This table holds calculated volume per atom and lattice parameter c for 10 crystals of the CdI2 type. The method was SevenNet-l3i5, run in SevenNet 0.13.0.

```
crystal  volume per atom (Å³)  c (Å)
PtBi2                    27.8  5.723
BaSi2                    25.9  5.414
AgW2                     16.5  2.754
CuPt2                    14.4  6.525
Nb2C                     14.3  5.001
Ta2C                     14.0  4.965
Cu2Pt                    13.4  6.329
Co2Pd                    12.7  6.297
Co2Ru                    12.1  6.197
V2C                      11.0  4.527
```

The volume per atom ranges from 11.0 Å³ for V2C to 27.8 Å³ for PtBi2. These crystals show no clear relation between lattice parameter c and volume per atom.